Crystals that contain tin: effective electron mass, volume per atom and band gap

This table contains calculated values of the effective electron mass, volume per atom and band gap for 9 crystals that contain tin. The calculations were made with r2SCAN in VASP.

| crystal | structure | electron mass (mₑ) | volume per atom (Å³) | band gap (eV) |
|---|---|---|---|---|
| RbSn2P3O12 | R-3 | 0.52 | 13.4 | 4.55 |
| TiSnO4 | P312 | 1.62 | 24.6 | 3.99 |
| Si5SnN8 | Pm | 0.53 | 11.3 | 3.56 |
| GaSnBO4 | Pnma | 0.79 | 12.1 | 3.39 |
| Mg2GeSn2O8 | C2/m | 0.31 | 12.4 | 2.44 |
| Mg2ZrSnO6 | Fm-3m | 0.31 | 13.1 | 1.61 |
| Sn4Te2SeS | Pm | 0.18 | 30.5 | 0.78 |
| Sr2SnPbO6 | Fm-3m | 0.14 | 14.3 | 0.47 |
| MgAg2SnSe4 | I-42m | 0.10 | 27.4 | 0.44 |

A tendency is seen for the effective electron mass to be larger in crystals whose band gap is larger. This does not hold for RbSn2P3O12 and GaSnBO4. The band gap of RbSn2P3O12 is larger, 4.55 eV against 3.39 eV, while its effective electron mass is smaller, 0.52 mₑ against 0.79 mₑ. Among the crystals listed, the band gap is largest for RbSn2P3O12 at 4.55 eV and smallest for MgAg2SnSe4 at 0.44 eV.